Here we turn to 11 crystals that contain copper, whose formation energy, minimum optical phonon frequency and density were calculated with PBEsol. All calculations were made in the unnamed code, and the table below sets out the results.

```
crystal     structure  formation energy (eV/atom)  min. optical phonon at Γ (cm⁻¹)  density (g/cm³)
In2Cu2Te3S         C2                     −0.2779                             52.2             5.91
Al2CuAgS4         I-4                     −0.7954                             54.2             3.80
ScCu2N2Cl       P-6m2                     −0.3721                             48.4             5.19
YCuO2            R-3m                     −2.4123                            123.4             5.09
CuGeSN         P6_3mc                      0.6661                           −179.7             3.86
Ga3CuP2S2       P-4m2                     −0.5021                             72.8             4.31
InCuO2            R3m                     −0.8964                             53.8             6.49
Cu2ClF         P4/mmm                     −0.5054                            −98.6             5.62
AlCu2Mo3       P4/mmm                      0.1218                             91.3             8.82
CuBiF4           Cmmm                     −1.7546                            −82.5             6.34
CoCuSi2        Pmc2_1                     −0.3318                            153.7             6.10
```

- The highest formation energy in the table belongs to CuGeSN (0.6661 eV/atom), the lowest to YCuO2 (−2.4123 eV/atom).
- One looks in vain here for a clear link between the formation energy and the minimum optical phonon frequency.
- Compare Ga3CuP2S2 and Cu2ClF, whose formation energy values, −0.5021 eV/atom and −0.5054 eV/atom, nearly coincide. The minimum optical phonon frequency is 72.8 cm⁻¹ for Ga3CuP2S2 and −98.6 cm⁻¹ for Cu2ClF, a clear difference.

A minus sign in front of a phonon frequency in this table marks it as imaginary, and an imaginary frequency shows that this form of the structure is not stable.